A table of band gap and ionisation energy for films that contain sulfur

All values in the table are calculated results: the band gap and ionisation energy of 11 films that contain sulfur, obtained with PBE+D3(BJ) in CP2K. We did not relax the structures in this step. They had already been relaxed with PBE.

| crystal | crystal structure | film | band gap (eV) | ionisation energy (eV) |
|---|---|---|---|---|
| Cs2C2SN2O(100) | – | 8 Å, O at the surface | 4.1 | 5.229 |
| CsGaS2(001) | C2/c | 5.5 Å | 2.8 | 4.946 |
| SrS(110) | rock salt | 12.9 Å | 2.2 | 4.114 |
| La4S5O(010) | Cm | 6.4 Å | 2.0 | 4.438 |
| LiAlS2(11-20) | R3m | 5.7 Å | 2.0 | 6.202 |
| LaLuS3(100) | P2_1/m | 20.6 Å | 2.0 | 5.505 |
| AgGaS2(110) | I-42d | 6.1 Å | 1.9 | 6.047 |
| Ba2S3(110) | I4_1md | 4.3 Å | 1.8 | 4.312 |
| Zn5TeSe2S2(100) | I-4m2 | 6.1 Å | 1.5 | 5.217 |
| KSbS2(001) | C2/c | 14.8 Å | 1.4 | 4.839 |
| ZnHgS2(11-20) | R3m | 8.1 Å | 1.4 | 5.938 |

In this table we could not see any clear relation between the band gap and the ionisation energy.